**Calculated density and volume per atom for crystals of two elements**

Below are 11 crystals of two elements. Their density and volume per atom come from calculations with BLYP+D3, run in VASP. Unlike the other columns, the mean atomic mass was not computed. It is simply read off from the formula.

| crystal | density (g/cm³) | mean atomic mass (u) | volume per atom (Å³) |
|---|---|---|---|
| MgO2 (Pa-3) | 3.2 | 18.77 | 9.8 |
| TiO2 (I4_1/amd) | 3.8 | 26.62 | 11.6 |
| HfO2 (P2_1/c) | 9.9 | 70.16 | 11.7 |
| Re2C (P6_3/mmc) | 18.0 | 128.14 | 11.8 |
| SnO2 (rutile) | 6.6 | 50.24 | 12.7 |
| CaNi2 (cubic Laves) | 6.0 | 52.49 | 14.6 |
| TiS3 (P2_1/m) | 3.1 | 36.01 | 19.4 |
| In2Au (antifluorite) | 9.3 | 142.20 | 25.4 |
| HgS (zinc blende) | 7.4 | 116.33 | 26.3 |
| HgSe (zinc blende) | 7.8 | 139.78 | 29.8 |
| PbSe (rock salt) | 7.2 | 143.09 | 33.0 |

For the volume per atom, the two ends of the range are PbSe and MgO2. PbSe sits at the top with 33.0 Å³, and MgO2 sits at the bottom with 9.8 Å³. The volume per atom and the mean atomic mass tend to move together. A crystal with a larger volume per atom usually has a higher mean atomic mass as well. Not every pair fits. Compare TiS3 (volume per atom 19.4 Å³, mean atomic mass 36.01 u) with HfO2 (volume per atom 11.7 Å³, mean atomic mass 70.16 u). The volume per atom is larger for TiS3, and yet the mean atomic mass is lower. Of the crystals in the table, 4 contain oxygen. These have a mean volume per atom of 11.4 Å³. The other crystals have a mean of 22.9 Å³. Compare HfO2 with Re2C. With a volume per atom of 11.7 Å³ and 11.8 Å³, the two are close. With a mean atomic mass of 70.16 u and 128.14 u, they are not.